## Calculated bulk modulus and Debye temperature for crystals that contain gallium

Calculated values of bulk modulus and Debye temperature for 17 crystals that contain gallium follow. Method: PET-OMAD-S, program: UPET 0.3.1.

```
crystal        structure  bulk modulus (GPa)  elastic Debye temperature (K)
GaPt6Bi           P4/mmm              196.59                          205.5
GaSb         zinc blende               47.97                          234.4
AlGa3Te2S4            Cm               27.18                          244.2
Al3GaSb4           P-43m               47.13                          269.2
Al3GaTe2S4            Cm               28.75                          270.4
Ga2In4As3N3           Cm               85.66                          274.8
GaIn5As2P4            P1               62.10                          274.8
Al4GaIn2As7         Imm2               61.86                          302.0
Ga4SbAs2P          P-42m               61.95                          311.0
GaIn2P3             P3m1               68.37                          312.9
Ga5As2PN2            R3m               91.15                          352.6
Ga3InAsN3             Cm               88.17                          359.1
Ga4P3N             P-43m               95.20                          444.9
GaInN2                Cm              151.11                          458.7
Al2GaPN2              Cm              135.76                          635.4
Sc3GaN4             Cmmm              200.61                          767.1
Sc2GaN3           I4/mmm              204.19                          795.9
```

The Debye temperature is highest for Sc2GaN3 at 795.9 K and lowest for GaPt6Bi at 205.5 K. Where the Debye temperature is higher, the bulk modulus is usually higher too. Counterexample: Ga4SbAs2P, Debye temperature 311.0 K, bulk modulus 61.95 GPa, against GaPt6Bi, Debye temperature 205.5 K, bulk modulus 196.59 GPa. The Debye temperature is higher for Ga4SbAs2P, the bulk modulus lower. 8 entries contain nitrogen. Their Debye temperature averages 511.1 K, compared with 269.4 K for the others.